Results for silicon interstitials in crystals that contain silicon: maximum shift of a host atom, defect formation energy and maximum gap near the Fermi level

Listed here are maximum shift of a host atom, defect formation energy and maximum gap near the Fermi level for 6 silicon interstitials in crystals that contain silicon. The values were obtained from calculations with PBEsol in Quantum ESPRESSO.

```
crystal    crystal structure                             defect  max. shift of a host atom (Å)  defect formation energy (eV)  max. gap near the Fermi level (eV)
Si7Ge                  P-43m  Si interstitial, cell of 33 atoms                          0.110                           3.4                                 0.3
SiC                   P6_3mc  Si interstitial, cell of 33 atoms                          0.197                           9.1                                 0.3
SiPb6O8               P6_3mc  Si interstitial, cell of 31 atoms                          0.852                          -0.1                                 0.7
Si                   diamond  Si interstitial, cell of 55 atoms                          0.111                           3.0                                 0.4
HfSi4GeN8                I-4  Si interstitial, cell of 29 atoms                          1.067                           3.3                                 0.5
Si2GeO6                   C2  Si interstitial, cell of 37 atoms                          1.691                           1.9                                 2.3
```

In general, the maximum shift of a host atom is larger where the maximum gap near the Fermi level is larger. One exception is given by the Si interstitial in SiPb6O8 and the Si interstitial in HfSi4GeN8, with values of maximum gap near the Fermi level of 0.7 eV and 0.5 eV and values of maximum shift of a host atom of 0.852 Å and 1.067 Å. Here the crystal with the larger maximum gap near the Fermi level, the Si interstitial in SiPb6O8, has the smaller maximum shift of a host atom. All defects are taken as neutral. Their energies refer to atoms exchanged with the pure elements.